# Computed values of density of states near the Fermi level and Fermi velocity for crystals that contain nitrogen

Calculations with WC in Quantum ESPRESSO give the density of states near the Fermi level and Fermi velocity listed below for 11 crystals that contain nitrogen. Prior to the calculations, each crystal structure had been relaxed with PBEsol. The mean atomic masses are obtained from the formulas, not from the calculations.

```
crystal	mean atomic mass (u)	DOS within 0.2 eV of the Fermi level (states/eV per atom)	mean Fermi velocity (×10⁵ m/s)
TaWN2 (Imm2)	98.20	0.3	5.6
TaWCN (R3m)	97.70	0.3	6.6
TaMoN (P3m1)	96.97	0.6	5.6
TaNbCN (R3m)	74.97	0.3	7.8
TaVCN (R3m)	64.48	0.4	4.7
HfVCN (R3m)	63.86	0.4	4.1
ZrMoN2 (P-3m1)	53.80	0.3	3.7
TiMoN (P3m1)	52.61	0.4	5.0
Zr2CN (R-3m)	52.12	0.3	8.2
MnN (wurtzite)	34.47	0.8	2.8
TiN (WC type)	30.94	0.7	2.8
```

Crystals with a higher Fermi velocity tend to have a lower density of states near the Fermi level. The tendency does not hold for every pair. For TaMoN, the Fermi velocity is higher than for ZrMoN2 (5.6 ×10⁵ m/s and 3.7 ×10⁵ m/s), but the density of states near the Fermi level is higher (0.6 states/eV per atom and 0.3 states/eV per atom).